Longitudinal speed of sound and elastic constant C44 calculated for crystals that contain aluminium

Using SIESTA 5.4.2, the longitudinal speed of sound and elastic constant C44 were calculated at the PBE level for 17 crystals that contain aluminium, and the values are summarised in the following table. Unlike the other columns, the mean atomic mass is obtained from the formula rather than from the calculations.

| crystal | structure | longitudinal speed of sound (km/s) | C44 (GPa) | mean atomic mass (u) |
|---|---|---|---|---|
| AlW3 | Pm-3n | 5.38 | 115 | 144.6 |
| InAlSb2 | P-4m2 | 3.99 | 31 | 96.3 |
| La3AlP | Pm-3m | 4.36 | 17 | 94.9 |
| La3AlN | Pm-3m | 4.72 | 40 | 91.5 |
| La3AlC | Pm-3m | 4.44 | 35 | 91.1 |
| Al2CdSe4 | spinel | 4.49 | 42 | 68.9 |
| ZnAlPd | half-Heusler | 4.04 | 2 | 66.3 |
| Al4RhRu3 | Im-3m | 6.60 | 121 | 64.3 |
| Al2FeRh | Heusler | 6.99 | 125 | 53.2 |
| AlInP2 | P-4m2 | 5.82 | 49 | 50.9 |
| AlAgS2 | I-42d | 4.63 | 9 | 49.7 |
| AlCo | CsCl type | 7.28 | 146 | 43.0 |
| AlInO3 | cubic perovskite | 7.00 | 101 | 38.0 |
| Ti2Al3 | R-3m | 7.00 | 68 | 35.3 |
| GaAlN2 | P-4m2 | 8.36 | 154 | 31.2 |
| Al2S3 | R-3c | 7.77 | 51 | 30.0 |
| AlF3 | R-3c | 6.06 | 71 | 21.0 |

GaAlN2 shows the highest elastic constant C44 (154 GPa) and ZnAlPd the lowest (2 GPa). Crystals with a higher elastic constant C44 generally have a higher longitudinal speed of sound as well. The comparison of Al4RhRu3 with Al2S3 runs counter to this trend. Although Al4RhRu3 has the higher elastic constant C44 of the two (121 GPa against 51 GPa), its longitudinal speed of sound is lower (6.60 km/s against 7.77 km/s). Of the crystals in the table, 3 contain lanthanum. Their mean elastic constant C44 is 31 GPa, whereas the remaining crystals average 78 GPa.